Below are the band gap and net spin moment per atom of 9 crystals of space group P-1. All values were calculated with r2SCAN using VASP 6.6.1. All calculations start from structures relaxed with PBEsol.

| crystal | band gap (eV) | net moment per atom (μB) |
|---|---|---|
| TiTaNbVSe8 | 0.000 | 0.220 |
| SrV2P4O14 | 0.000 | 0.191 |
| CuH2SO5 | 1.491 | 0.111 |
| HfTi2VO8 | 0.289 | 0.083 |
| Zn2CuAs2O8 | 1.512 | 0.077 |
| ZnCuH4S2O10 | 1.334 | 0.056 |
| NaMnO2 | 1.935 | 0.000 |
| LiMnO2 | 1.643 | 0.000 |
| LiMn3CrO8 | 0.471 | 0.000 |

Of the crystals in the table, 3 contain vanadium. Their mean net spin moment per atom is 0.165 μB, while the remaining ones average 0.041 μB. Where the net spin moment per atom is larger, the band gap tends to be smaller. Zn2CuAs2O8 and LiMn3CrO8 go against this tendency. The net spin moment per atom of Zn2CuAs2O8 is larger (0.077 μB against 0.000 μB), but its band gap is larger (1.512 eV against 0.471 eV).